The following table contains ionisation energy, electron affinity and minimum direct gap for 7 single layers that contain tellurium. The values were calculated with GPAW 26.7.0 at the PBEsol level.

```
crystal,ionisation energy (eV),electron affinity (eV),minimum direct gap (eV)
WMoTeSe3,5.1,3.6,1.359
BaIn2Te4,5.7,5.1,0.772
Y2Sb4Te9,5.2,4.2,0.994
Ge4TeSe3,4.2,3.4,0.803
Pb4TeSe3,4.4,3.5,1.025
Sc2Sb2Te3S3,5.1,4.3,1.125
GaBi3Te6,5.2,4.9,0.709
```

The electron affinity is mostly larger where the ionisation energy is higher. Against this trend, the electron affinity of Y2Sb4Te9 (4.2 eV) is smaller than that of Sc2Sb2Te3S3 (4.3 eV), even though the ionisation energy of Y2Sb4Te9 (5.2 eV) is higher than that of Sc2Sb2Te3S3 (5.1 eV).